This table covers 14 films that contain copper. For each crystal it gives the surface energy and work function. The values come from calculations with r2SCAN in the unnamed code.

| crystal | crystal structure | film | surface energy (J/m²) | work function (eV) |
|---|---|---|---|---|
| Lu4Zn2CuIr(10-10) | R-3m | 5.5 Å | 1.48 | 3.429 |
| SrCu2Sb2(100) | P4/nmm | 4.5 Å | 0.59 | 3.922 |
| CaCu2O3(100) | Pmmn | 6.1 Å | 0.91 | 3.931 |
| In4CuAg(100) | I422 | 13.5 Å | 0.58 | 4.084 |
| TiCu(001) | P4/nmm | 11.8 Å | 2.71 | 4.253 |
| Cu4Pt(001) | Immm | 13.0 Å | 1.95 | 4.308 |
| CuSn(10-10) | NiAs type | 14.3 Å | 0.88 | 4.437 |
| Cu2AgSn(001) | Cmcm | 8.8 Å | 0.86 | 4.533 |
| Al2Cu(110) | antifluorite | 4.1 Å | 1.39 | 4.540 |
| Cu2GeTe3(010) | Imm2 | 6.3 Å | 0.34 | 4.837 |
| NiCu(110) | P4/mmm | 10.3 Å | 2.22 | 4.880 |
| Cu3Pt(111) | Cu3Au type | 10.8 Å | 1.63 | 5.060 |
| AlCu3Pt4(100) | I4/mmm | 3.9 Å | 1.99 | 5.218 |
| CuO(101) | P4_2/mmc | 7.7 Å | 0.81 | 5.393 |

The largest work function in the table belongs to CuO(101), at 5.393 eV. The smallest belongs to Lu4Zn2CuIr(10-10), at 3.429 eV. Compare the surface energy with the work function. No clear pattern appears.